Crystals of space group Pm-3m that contain selenium: formation energy, lattice parameter a and density

We calculate the formation energy, lattice parameter a and density of 9 crystals of space group Pm-3m that contain selenium with PBEsol in the unnamed code and collect the values in the table below.

| crystal | formation energy (eV/atom) | a (Å) | density (g/cm³) |
|---|---|---|---|
| Al3InSe4 | −0.40 | 5.52 | 5.04 |
| In4SeS3 | −0.44 | 5.65 | 5.84 |
| AlIn3Se4 | −0.40 | 5.73 | 6.07 |
| Zn4Se3S | −0.43 | 5.21 | 6.22 |
| In4Se3S | −0.43 | 5.76 | 6.32 |
| La4Se3S | −2.07 | 5.97 | 6.44 |
| Sn3PbSe4 | −0.46 | 5.99 | 6.78 |
| SnPb3Se4 | −0.51 | 6.07 | 7.85 |
| Lu3ZrSe4 | −1.48 | 5.52 | 9.22 |

The density barely separates In4Se3S (6.32 g/cm³) from La4Se3S (6.44 g/cm³), while the formation energy does: −0.43 eV/atom against −2.07 eV/atom. Crystals with a higher density mostly have a lower formation energy. Compare SnPb3Se4 with La4Se3S: SnPb3Se4 has the higher density (7.85 g/cm³ versus 6.44 g/cm³) but the higher formation energy (−0.51 eV/atom versus −2.07 eV/atom). The mean formation energy is −0.42 eV/atom for the 4 crystals that contain indium and −0.99 eV/atom for all others.